### Computed density, mean nearest-neighbour distance and formation energy across crystals that contain nitrogen

This table covers 6 crystals that contain nitrogen. Their density, mean nearest-neighbour distance and formation energy come from PBEsol calculations run in the unnamed code. Unlike the other columns, the mean atomic mass follows directly from the formula.

```
crystal	structure	density (g/cm³)	mean nearest-neighbour distance (Å)	mean atomic mass (u)	formation energy (eV/atom)
ScZrN2	Pmmn	6.0	2.24	41.0	-2.0467
CuAgN	Cmce	7.8	1.94	61.8	0.6314
GaIn7Sb7N	Cm	5.9	2.61	108.7	0.0249
AlIn2AsN2	Pm	5.9	2.13	59.9	-0.1320
Y2Sc2In3N7	Imm2	6.6	2.30	50.7	-0.9980
Ga4In8Sb10PN	P3m1	5.7	2.62	102.5	0.0075
```

Where the formation energy is higher, the mean atomic mass is usually higher too. The tendency fails for CuAgN and GaIn7Sb7N. Although CuAgN has the higher formation energy, 0.6314 eV/atom against 0.0249 eV/atom, its mean atomic mass of 61.8 u is lower than the 108.7 u of GaIn7Sb7N. Of all entries, CuAgN reaches the highest formation energy (0.6314 eV/atom) and ScZrN2 the lowest (-2.0467 eV/atom).